Below, the table shows the effective electron mass and band gap of 10 crystals that contain chlorine, as we calculate them with PBE in GPAW 26.7.0. The crystal structures come from an earlier relaxation with rev-vdW-DF2.

| crystal | structure | electron mass (mₑ) | band gap (eV) |
|---|---|---|---|
| CuSn2SbCl8 | P4mm | 1.259 | 0.402 |
| PtBrCl | Cc | 0.613 | 0.722 |
| Sn2SbS2Cl3 | Cmc2_1 | 0.437 | 0.832 |
| Ga2PCl | P-6m2 | 0.802 | 0.936 |
| MnSnCl6 | R3 | 1.208 | 1.056 |
| Ga2PCl | R3m | 0.246 | 1.702 |
| Ge3SnCl8 | P-6m2 | 1.791 | 2.018 |
| CdGe2Cl6 | P-3m1 | 0.490 | 2.566 |
| Na2ICl | Amm2 | 0.356 | 3.135 |
| CdPbCl4 | P2/m | 0.720 | 3.332 |

In this table, the effective electron mass and the band gap show no clear relation. The 4 crystals that contain tin have a mean band gap of 1.077 eV, while the others average 2.066 eV.